Results for sheets that contain selenium: minimum direct gap, electron affinity and ionisation energy

The following table holds the minimum direct gap, electron affinity and ionisation energy of 13 sheets that contain selenium. Each value was obtained from a PBEsol+D3(BJ) calculation in GPAW. A separate relaxation with PBE+D3(BJ) supplied the crystal structures.

```json
[
  {"crystal": "Bi2TeSe2", "form": "2 layers", "minimum direct gap (eV)": 0.700, "electron affinity (eV)": 4.65, "ionisation energy (eV)": 5.34},
  {"crystal": "BiSb3Te5Se", "form": "2 layers", "minimum direct gap (eV)": 0.424, "electron affinity (eV)": 4.29, "ionisation energy (eV)": 4.67},
  {"crystal": "SnSe2", "form": "3 layers", "minimum direct gap (eV)": 0.869, "electron affinity (eV)": 5.34, "ionisation energy (eV)": 5.93},
  {"crystal": "GaInSe2", "form": "4 layers", "minimum direct gap (eV)": 0.688, "electron affinity (eV)": 4.54, "ionisation energy (eV)": 5.14},
  {"crystal": "GeSnSe4", "form": "single layer", "minimum direct gap (eV)": 0.323, "electron affinity (eV)": 5.38, "ionisation energy (eV)": 5.59},
  {"crystal": "Ga4TeSe3", "form": "2 layers", "minimum direct gap (eV)": 1.258, "electron affinity (eV)": 4.06, "ionisation energy (eV)": 5.25},
  {"crystal": "GeAsSe", "form": "2 layers", "minimum direct gap (eV)": 1.691, "electron affinity (eV)": 3.77, "ionisation energy (eV)": 5.36},
  {"crystal": "Ga2SeS", "form": "4 layers", "minimum direct gap (eV)": 1.376, "electron affinity (eV)": 4.14, "ionisation energy (eV)": 5.50},
  {"crystal": "GeSn2Se6", "form": "single layer", "minimum direct gap (eV)": 0.312, "electron affinity (eV)": 5.50, "ionisation energy (eV)": 5.81},
  {"crystal": "GaIn3Se3S", "form": "single layer", "minimum direct gap (eV)": 1.706, "electron affinity (eV)": 4.45, "ionisation energy (eV)": 6.05},
  {"crystal": "GaSe", "form": "single layer", "minimum direct gap (eV)": 2.099, "electron affinity (eV)": 3.64, "ionisation energy (eV)": 5.65},
  {"crystal": "Bi2Se2S", "form": "turned 180°, Se over Bi", "minimum direct gap (eV)": 0.605, "electron affinity (eV)": 4.92, "ionisation energy (eV)": 5.50},
  {"crystal": "InSe", "form": "turned 180°, Se over a hollow", "minimum direct gap (eV)": 0.997, "electron affinity (eV)": 4.51, "ionisation energy (eV)": 5.45}
]
```

As a rule, a larger electron affinity goes with a smaller minimum direct gap, though the rule need not hold for every pair. SnSe2 and BiSb3Te5Se form an exception. The electron affinity of SnSe2 (5.34 eV) is larger than that of BiSb3Te5Se (4.29 eV). Even so, the minimum direct gap of SnSe2 (0.869 eV) is larger than that of BiSb3Te5Se (0.424 eV).

A further exception appears when GaIn3Se3S is compared with Ga4TeSe3. Here GaIn3Se3S shows the larger electron affinity (4.45 eV against 4.06 eV). Yet its minimum direct gap of 1.706 eV is larger than the 1.258 eV found for Ga4TeSe3. At 2.099 eV, the minimum direct gap of GaSe is the largest in the table. At the other end stands GeSn2Se6, with 0.312 eV.